The table lists the net spin moments per atom of 8 crystals of four elements, calculated with revPBE in FLEUR. All crystal structures had first been relaxed with PBE. The mean atomic mass needs no calculation of the crystal. The formula gives it.

| crystal | net moment per atom (μB) | mean atomic mass (u) |
|---|---|---|
| MnFeCoNi5 (P4/mmm) | 1.3 | 58 |
| Ba2CaOsO6 (Fm-3m) | 0.2 | 60 |
| MgVPI (P4/mmm) | 0.0 | 58 |
| Mn2CoAuP2 (Pmn2_1) | 1.2 | 71 |
| MgVPBr (P4/mmm) | 0.0 | 47 |
| EuTlSeS (R3m) | 1.5 | 117 |
| MgVPCl (P4/mmm) | 0.0 | 35 |
| FeCoNiPd (Pmmm) | 1.4 | 70 |

- Those that contain magnesium, 3 in all, average 0.0 μB in net spin moment per atom. The remaining crystals average 1.1 μB.
- Where the mean atomic mass is higher, the net spin moment per atom tends to be larger as well.
- Ba2CaOsO6 and MnFeCoNi5 go against it. Although the mean atomic mass of Ba2CaOsO6 (60 u) is higher than that of MnFeCoNi5 (58 u), its net spin moment per atom (0.2 μB) is smaller than the 1.3 μB of MnFeCoNi5.